**Films that contain gallium and their calculated band gap, ionisation energy and electron affinity**

All band gap, ionisation energy and electron affinity values for the 9 films that contain gallium below were calculated in VASP 6.6.1 at the SCAN level. The calculations start from structures that had already been relaxed with PBEsol.

```
crystal          crystal structure                    film  band gap (eV)  ionisation energy (eV)  electron affinity (eV)
Al2Ga2InP5(100)               Imm2                   5.9 Å           0.37                   5.435                   5.063
GaIn3N4(010)                    Cm                   8.6 Å           0.78                   5.624                   4.848
GaInO3(100)                   C2/m                  19.0 Å           2.32                   7.020                   4.697
GaInSeS(100)                Pmn2_1                   7.7 Å           1.38                   5.967                   4.585
GaSb(110)              zinc blende                  10.8 Å           0.49                   4.587                   4.094
Ga2Cu2Te3S(110)                  –   8 Å, S at the surface           1.10                   5.134                   4.031
GaAlN2(11-20)                 P3m1                   9.4 Å           2.70                   6.062                   3.358
Sc2AlGaN4(110)              P4/mmm                   8.7 Å           0.77                   3.894                   3.128
Al3GaO6(0001)                    –  9 Å, Ga at the surface           4.51                   6.671                   2.158
```

Among the entries, GaInO3(100) has the highest ionisation energy at 7.020 eV, while Sc2AlGaN4(110) has the lowest, at 3.894 eV. The ionisation energy and the band gap tend to rise together: where the ionisation energy is higher, the band gap is mostly larger too. This is not without exceptions. Al2Ga2InP5(100), whose ionisation energy of 5.435 eV is higher than that of Sc2AlGaN4(110) (3.894 eV), has a band gap of 0.37 eV, which is smaller than the 0.77 eV of Sc2AlGaN4(110).